Volume per atom and formation energy of selected crystals that contain nickel

For 11 crystals that contain nickel we give the volume per atom and formation energy. All values were computed with PET-OMat-S using UPET.

| crystal | structure | volume per atom (Å³) | formation energy (eV/atom) |
|---|---|---|---|
| Fe2NiCu4Pt | Amm2 | 12.40 | 0.02 |
| FeNi2Pt | Pmma | 12.42 | −0.15 |
| CoNi2Pd3 | Amm2 | 13.31 | 0.08 |
| Co2NiRh | P3m1 | 11.85 | 0.04 |
| HfNi4As2 | P4_2/mnm | 13.27 | −0.49 |
| Al8NiAg7 | Pm-3m | 15.97 | −0.04 |
| NiPdSi2 | P2_1 | 13.02 | −0.34 |
| AlFeNiRu | F-43m | 12.65 | −0.30 |
| Co2NiSi3 | P4/mmm | 10.89 | −0.37 |
| Ni3Pt2Ru3 | P4mm | 13.19 | 0.02 |
| Al6Ni | I4/mmm | 15.14 | −0.17 |

Of all the entries, Al8NiAg7 has the largest volume per atom, at 15.97 Å³. The smallest is that of Co2NiSi3, at 10.89 Å³. The formation energy and the volume per atom appear unrelated for these crystals. For the 3 crystals that contain aluminium, the mean volume per atom is 14.59 Å³. The remaining crystals give 12.54 Å³.